Calculated density of states near the Fermi level, mean nearest-neighbour distance, density and formation energy for crystals of space group C2/m that contain iridium

Calculated values only: density of states near the Fermi level, mean nearest-neighbour distance, density and formation energy of 10 crystals of space group C2/m that contain iridium, obtained with the unnamed code at the PBEsol level.

| crystal | DOS within 0.2 eV of the Fermi level (states/eV per atom) | mean nearest-neighbour distance (Å) | density (g/cm³) | formation energy (eV/atom) |
|---|---|---|---|---|
| TaIr5 | 0.86 | 2.72 | 21.8 | -0.35 |
| RhIr3 | 0.96 | 2.69 | 20.3 | -0.02 |
| CoRhIr2 | 1.14 | 2.61 | 17.3 | 0.02 |
| Cu5Ir | 0.58 | 2.52 | 11.8 | 0.07 |
| IrGe | 0.35 | 2.50 | 13.9 | -0.22 |
| CuIr | 1.28 | 2.44 | 15.7 | 0.49 |
| AlInIr4B4 | 0.16 | 2.24 | 13.5 | -0.31 |
| AlCdIr4B4 | 0.24 | 2.24 | 13.5 | -0.29 |
| ZnAlIr4B4 | 0.21 | 2.23 | 13.6 | -0.39 |
| Ba3IrO6 | 0.33 | 2.14 | 7.1 | -2.08 |

At 21.8 g/cm³, the density of TaIr5 is the highest in the set, while Ba3IrO6 sits at the bottom with 7.1 g/cm³. The density mostly follows the mean nearest-neighbour distance: the larger the one, the higher the other, with some exceptions. Compare Cu5Ir with ZnAlIr4B4. The mean nearest-neighbour distance of Cu5Ir is 2.52 Å, that of ZnAlIr4B4 2.23 Å, and yet the density of Cu5Ir (11.8 g/cm³) is lower than that of ZnAlIr4B4 (13.6 g/cm³).

Caution: being calculated does not mean a crystal can be made. Some in this list exist only on paper.